### Calculated gap between filled and empty levels, change in volume per atom and distance to the site's neighbours of scandium-doped crystals

For each of 8 scandium-doped crystals, the table lists the gap between filled and empty levels, change in volume per atom and distance to the site's neighbours. These are computed values, obtained with r2SCAN as implemented in the unnamed code.

```
crystal	crystal structure	defect	gap between filled and empty levels (eV)	change in volume (%)	mean distance to neighbours (Å)
AlN	zinc blende	Sc-doped, cell of 54 atoms	3.9	1.3	2.036
Nb2O5	C2/c	Sc-doped, cell of 28 atoms	0.7	2.6	2.093
GaSb	zinc blende	Sc-doped, cell of 32 atoms	0.6	1.7	2.814
LiTaO3	R3c	Sc-doped, cell of 70 atoms	0.5	0.8	2.076
SrTiO3	cubic perovskite	Sc-doped, cell of 40 atoms	0.0	-1.0	2.665
CdS	zinc blende	Sc-doped, cell of 32 atoms	0.0	1.0	2.467
Cu2ZnSnS4	I-4	Sc-doped, cell of 32 atoms	0.0	-0.2	2.450
HfSiC2	Cm	Sc-doped, −1.5% biaxial strain in the (11-20) plane, cell of 32 atoms	0.0	-0.2	2.149
```

Crystals with a larger gap between filled and empty levels mostly have a larger change in volume per atom as well. One exception is Sc-doped AlN. Its gap between filled and empty levels is larger than that of Sc-doped Nb2O5 (3.9 eV against 0.7 eV), and still its change in volume per atom, at 1.3 %, is smaller than that of Sc-doped Nb2O5, at 2.6 %.